# Calculated density of states near the Fermi level and lattice parameter c for crystals of space group P-6

Listed below are 12 crystals of space group P-6 together with their density of states near the Fermi level and lattice parameter c. The values come from r2SCAN calculations performed in GPAW 26.7.0.

\begin{tabular}{lrr}
\hline
crystal & DOS within 0.2 eV of the Fermi level (states/eV per atom) & c (Å) \\
\hline
Ta2NbN3 & 0.094 & 2.9115 \\
Pt6Si2Ge & 0.190 & 3.6208 \\
Pd6SiGe2 & 0.204 & 3.5400 \\
Ni3Pd3Si2Ge & 0.244 & 3.5195 \\
NbV2N3 & 0.263 & 2.7864 \\
AlPd6BBi & 0.291 & 3.1339 \\
TlPd6BBi & 0.341 & 3.2200 \\
Zr2NbN3 & 0.601 & 3.0016 \\
Hf6FeTeS & 0.605 & 3.4667 \\
Ti3Co3Si2Ge & 0.672 & 3.6999 \\
NbMo2N3 & 0.751 & 2.8873 \\
Zr6FeTeS & 0.764 & 3.5277 \\
\hline
\end{tabular}

- No clear relation between the density of states near the Fermi level and the lattice parameter c is apparent in this table.
- A mean density of states near the Fermi level of 0.270 states/eV per atom is found for the 4 crystals that contain palladium, against 0.492 states/eV per atom for all other entries.
- With densities of states near the Fermi level of 0.751 states/eV per atom and 0.764 states/eV per atom, NbMo2N3 and Zr6FeTeS are nearly alike in this respect, but their lattice parameters c, 2.8873 Å and 3.5277 Å, are clearly apart.
- The densities of states near the Fermi level range from 0.094 states/eV per atom for Ta2NbN3 to 0.764 states/eV per atom for Zr6FeTeS.

Not every crystal considered here is necessarily one that can be made, and calculations of this kind do not settle the question. Some exist only on paper.